Calculations with PW91 in SIESTA 5.4.2 give the formation energy, band gap and mean nearest-neighbour distance of the 11 crystals that contain hydrogen shown in the table. Calculations of this kind do not show whether all of these crystals can be made. Some of them exist only on paper.

| crystal | structure | formation energy (eV/atom) | band gap (eV) | mean nearest-neighbour distance (Å) |
|---|---|---|---|---|
| Cs4TaBiH12 | P-3m1 | −0.0003 | 0.0 | 2.2506 |
| MgH2 | Pnma | −0.1907 | 2.0 | 1.9939 |
| BaH2 | Pnma | −0.6734 | 2.9 | 2.6684 |
| CaH2 | Pnma | −0.6932 | 3.0 | 2.2845 |
| SrH2 | Pnma | −0.6989 | 3.1 | 2.4775 |
| ZnCuH4S2O10 | P-1 | −1.2224 | 0.5 | 1.3994 |
| ZnH2SO5 | P-1 | −1.3623 | 4.4 | 1.4083 |
| ScH2F | P4/mmm | −1.5693 | 2.2 | 1.9636 |
| BaSrH3NO6 | P-6 | −1.6753 | 2.7 | 1.3758 |
| Sr2H3NO6 | P-62m | −1.6892 | 2.6 | 1.3616 |
| Li4H3BrO3 | P2_1/m | −1.7143 | 4.6 | 1.4878 |

In general, the larger the mean nearest-neighbour distance, the higher the formation energy, although the trend is not strict. The trend does not hold for every pair. SrH2 has the larger mean nearest-neighbour distance (2.4775 Å against 1.9939 Å), yet its formation energy is lower than that of MgH2 (−0.6989 eV/atom against −0.1907 eV/atom). Likewise, BaH2 has a larger mean nearest-neighbour distance than Cs4TaBiH12, 2.6684 Å against 2.2506 Å, while the formation energy of BaH2 is lower than that of Cs4TaBiH12, −0.6734 eV/atom against −0.0003 eV/atom. For the 5 entries that contain oxygen, the formation energy averages −1.5327 eV/atom. For all other entries it averages −0.6376 eV/atom.